**Computed distance to the site's neighbours and maximum gap near the Fermi level of point defects in crystals that contain germanium**

The table below lists distance to the site's neighbours and maximum gap near the Fermi level for 13 point defects in crystals that contain germanium, all calculated with rVV10 in the unnamed plane-wave code.

| crystal | crystal structure | defect | mean distance to neighbours (Å) | max. gap near the Fermi level (eV) |
|---|---|---|---|---|
| GeBi2Te4 | R-3m | 7.14% Hg | 3.383 | 0.6 |
| Ge2Sb2Te5 | P-3m1 | 12.5% Pb | 3.232 | 0.4 |
| GeS | P2_1/m | 4.17% Pb | 2.848 | 0.7 |
| GeSnI2Br2 | P2/m | Bi-doped, cell of 24 atoms | 3.193 | 1.3 |
| GeBi4Te7 | P-3m1 | Cl-doped, cell of 36 atoms | 3.051 | 0.4 |
| Y2Ge2Te5 | P-3m1 | Sn-doped, cell of 36 atoms | 3.169 | 0.9 |
| Ge4Se3S | Pm | 16.7% Cl | 2.942 | 0.4 |
| GeSe | Pnma | Bi-doped, cell of 32 atoms | 2.879 | 0.5 |
| ScGe2SbTe5 | P3m1 | Se-doped, cell of 36 atoms | 2.833 | 0.3 |
| GeSb2Te4 | R3m | Pb-doped, cell of 28 atoms | 3.098 | 0.2 |
| Ge2SeS | P2_1/m | Sb-doped, cell of 32 atoms | 2.647 | 0.9 |
| Ge2As2Te5 | P-3m1 | 12.5% Sb | 3.097 | 0.2 |
| YGe2SbTe5 | P3m1 | 25% Pb | 3.260 | 0.6 |

Knowing the distance to the site's neighbours of a crystal here tells you little about its maximum gap near the Fermi level. Crystals that contain sulfur (3 of them) average 2.812 Å in distance to the site's neighbours, compared with 3.119 Å for the remainder.